**Mean nearest-neighbour distance and band gap of crystals of space group Imma that contain oxygen**

AM05 calculations in SIESTA give the mean nearest-neighbour distance and band gap of the 8 crystals of space group Imma that contain oxygen listed here. The mean atomic mass needs no calculation beyond the formula.

| crystal | mean nearest-neighbour distance (Å) | mean atomic mass (u) | band gap (eV) |
|---|---|---|---|
| SrHfO3 | 2.161 | 62.8 | 3.92 |
| LaAlO3 | 2.019 | 42.8 | 3.64 |
| MgZnSiO4 | 1.792 | 26.0 | 3.13 |
| Mg2SnO4 | 2.044 | 33.0 | 2.40 |
| MgZnSnO4 | 2.028 | 38.9 | 0.86 |
| BaPbO3 | 2.302 | 78.5 | 0.18 |
| Ca3SiO | 2.498 | 32.9 | 0.00 |
| BaYO3 | 2.315 | 54.8 | 0.00 |

The mean nearest-neighbour distance ranges from 1.792 Å for MgZnSiO4 to 2.498 Å for Ca3SiO. In most cases, the crystals with the larger band gap have the smaller mean nearest-neighbour distance. One exception is SrHfO3. Its band gap is larger than that of MgZnSiO4, 3.92 eV against 3.13 eV, but its mean nearest-neighbour distance is larger, 2.161 Å against 1.792 Å.

Measured band gaps are usually larger than those from AM05.